# Comparison of density, maximum atomic spin moment and mean nearest-neighbour distance across crystals that contain tellurium

This table collects the density, maximum atomic spin moment and mean nearest-neighbour distance of 7 crystals that contain tellurium. The values come from rev-vdW-DF2 calculations carried out in VASP 6.6.1.

```
crystal     structure  density (g/cm³)  max. spin moment of an atom (μB)  mean nearest-neighbour distance (Å)
Sc2MnGeTe5       P3m1             5.70                               4.1                               2.8813
MnCuTeSe         Pmm2             6.10                               3.3                               2.4852
MnAsTe3          C2/m             6.25                               2.7                               2.6281
VSnBiTe4          R3m             7.00                               2.2                               2.9469
NbVTe2Se2       P-6m2             6.58                               0.8                               2.6543
V3MoTe2Se6         Pm             6.33                               0.8                               2.5274
CeTe3            Cmcm             7.04                               0.7                               3.1785
```

A larger maximum atomic spin moment generally goes with a lower density. Compare VSnBiTe4 and V3MoTe2Se6. The maximum atomic spin moment is larger for VSnBiTe4 (2.2 μB) than for V3MoTe2Se6 (0.8 μB), while the density is higher for VSnBiTe4 (7.00 g/cm³) than for V3MoTe2Se6 (6.33 g/cm³).